Density of states near the Fermi level and Fermi velocity of crystals that contain calcium from calculation

Calculations with PBE in SIESTA supply the density of states near the Fermi level and Fermi velocity of the 8 crystals that contain calcium gathered in the following table. All structures had first been relaxed with PBEsol. Unlike the other columns, the mean atomic mass comes from the formula, not from the calculations.

\begin{tabular}{lrrr}
\hline
crystal & DOS within 0.2 eV of the Fermi level (states/eV per atom) & mean atomic mass (u) & mean Fermi velocity (×10⁵ m/s) \\
\hline
CaLiAlHg (F-43m) & 0.19 & 68.6 & 5.064 \\
CaSi2 (R-3m) & 0.24 & 32.1 & 4.144 \\
CaLiAlAu (F-43m) & 0.47 & 67.7 & 5.293 \\
CaHfZnIr (F-43m) & 0.55 & 119.0 & 5.464 \\
CaLiAlAg (F-43m) & 0.56 & 45.5 & 4.662 \\
CaLiAlCu (F-43m) & 0.60 & 34.4 & 4.229 \\
Ca2ZnAg (Amm2) & 0.66 & 63.4 & 4.794 \\
Ca2GaAg (Amm2) & 0.81 & 64.4 & 4.081 \\
\hline
\end{tabular}

Of the crystals listed, CaHfZnIr has the highest Fermi velocity, 5.464 ×10⁵ m/s, and Ca2GaAg the lowest, 4.081 ×10⁵ m/s. Where the Fermi velocity is higher, the mean atomic mass is usually higher too. For CaLiAlAg, the Fermi velocity of 4.662 ×10⁵ m/s exceeds the 4.081 ×10⁵ m/s of Ca2GaAg, yet its mean atomic mass is lower, 45.5 u against 64.4 u, contrary to the trend. Down the series CaLiAlCu 4.229 ×10⁵ m/s, CaLiAlAg 4.662 ×10⁵ m/s, CaLiAlAu 5.293 ×10⁵ m/s, the Fermi velocity rises at each step.